# Density of states near the Fermi level and defect formation energy of aluminium vacancies

We used VASP with PBEsol to calculate the density of states near the Fermi level and defect formation energy of 7 aluminium vacancies. The table shows the values.

```
crystal,crystal structure,defect,DOS within 0.4 eV of the Fermi level (states/eV per atom),defect formation energy (eV)
AlW2N,P6_3/mmc,"Al vacancy, cell of 31 atoms",0.54,1.88
Sr3AlO,Pm-3m,"Al vacancy, cell of 39 atoms",0.59,0.72
MgAl2Cu,Cmcm,"Al vacancy, cell of 31 atoms",0.31,1.73
Ti3Al5,Pmmm,"Al vacancy (site 2 of 4), cell of 31 atoms",0.64,1.96
Al5Ni3,C2/m,"Al vacancy (next to 7 Al and 5 Ni), cell of 31 atoms",0.42,1.30
Al6CoNiCu2,P3m1,"Al vacancy (next to 6 Al, 3 Co and 3 Cu), cell of 29 atoms",0.32,2.88
Al10Ni3Rh2,P4/mmm,"Al vacancy (next to 6 Al and 4 Ni), cell of 29 atoms",0.41,1.50
```

No clear relation between the defect formation energy and the density of states near the Fermi level is apparent in these data. We consider neutral defects only. The energies assume that atoms are exchanged with the pure elements.